**Comparing crystals that contain phosphorus by density and mean nearest-neighbour distance**

This step of the workflow collects the density and mean nearest-neighbour distance of 8 crystals that contain phosphorus, each calculated with r2SCAN+rVV10 using the unnamed plane-wave code.

| crystal | density (g/cm³) | mean nearest-neighbour distance (Å) |
|---|---|---|
| B3P2N (Cmcm) | 2.2 | 1.59 |
| Zn4Cu4AsP3 (P-43m) | 6.3 | 2.43 |
| SrSiP2 (P3m1) | 2.8 | 2.36 |
| Al2PN (P-3m1) | 3.5 | 2.20 |
| AlGaPN (P3m1) | 3.8 | 2.03 |
| Cd2Ge2AsP3 (C2) | 4.9 | 2.40 |
| HfGaP2F (P-6m2) | 5.8 | 2.32 |
| In5Sb3P2 (R3m) | 5.4 | 2.66 |

The two ends of the density column are Zn4Cu4AsP3, whose value of 6.3 g/cm³ is the highest, and B3P2N, whose value of 2.2 g/cm³ is the lowest. As a general tendency, the mean nearest-neighbour distance and the density rise together: crystals whose mean nearest-neighbour distance is larger usually have a higher density. One exception is SrSiP2 compared with AlGaPN: its mean nearest-neighbour distance is larger, 2.36 Å against 2.03 Å, but its density of 2.8 g/cm³ is lower than the 3.8 g/cm³ of AlGaPN. A similar mean nearest-neighbour distance does not mean a similar density here. The mean nearest-neighbour distance is 2.36 Å for SrSiP2 and 2.32 Å for HfGaP2F, while the density is 2.8 g/cm³ and 5.8 g/cm³. The 3 crystals that contain nitrogen have a mean density of 3.2 g/cm³, against 5.0 g/cm³ for the rest.